### Computed isotopically pure lattice thermal conductivity at 300 K, maximum zone-centre phonon frequency without LO shift, minimum optical phonon frequency and density across crystals of space group Imm2

For this exercise we computed the isotopically pure lattice thermal conductivity at 300 K, maximum zone-centre phonon frequency without LO shift, minimum optical phonon frequency and density of 9 crystals of space group Imm2 with PBEsol, using the unnamed plane-wave code, and collected the results in the following table.

| crystal | lattice thermal conductivity at 300 K, single isotopes (W/(m K)) | max. phonon at Γ, no LO shift (cm⁻¹) | min. optical phonon at Γ (cm⁻¹) | density (g/cm³) |
|---|---|---|---|---|
| Hg3Te2Se | 1.24 | 164 | 21.01 | 7.965 |
| ZnCdHgTe3 | 1.91 | 173 | 25.57 | 6.568 |
| Ga5SbAs4 | 19.72 | 260 | 52.20 | 5.383 |
| ZnCd2SeS2 | 10.01 | 306 | 52.32 | 5.037 |
| Ga3Sb2As | 18.91 | 251 | 53.83 | 5.514 |
| Ge5Sn | 23.80 | 277 | 59.06 | 5.406 |
| Al2Ga3As5 | 28.52 | 359 | 63.52 | 4.657 |
| SiGe5 | 43.27 | 386 | 76.00 | 4.860 |
| Al2Ga2InN5 | 77.74 | 744 | 100.14 | 5.352 |

The density is highest for Hg3Te2Se, at 7.965 g/cm³, and lowest for Al2Ga3As5, at 4.657 g/cm³. On the whole, the maximum zone-centre phonon frequency without LO shift falls as the density rises: where the density is higher, the maximum zone-centre phonon frequency without LO shift is usually lower. Not every pair follows the trend. Compare Al2Ga2InN5 and Al2Ga3As5: the density is 5.352 g/cm³ for Al2Ga2InN5 and 4.657 g/cm³ for Al2Ga3As5, while the maximum zone-centre phonon frequency without LO shift is 744 cm⁻¹ and 359 cm⁻¹, so here the maximum zone-centre phonon frequency without LO shift is higher for the crystal whose density is higher. Although the density of Ga5SbAs4 (5.383 g/cm³) is close to that of Al2Ga2InN5 (5.352 g/cm³), the maximum zone-centre phonon frequency without LO shift is 260 cm⁻¹ for Ga5SbAs4 and 744 cm⁻¹ for Al2Ga2InN5.

The calculations cannot tell us whether each of these crystals can be made, and a few of them exist only on paper.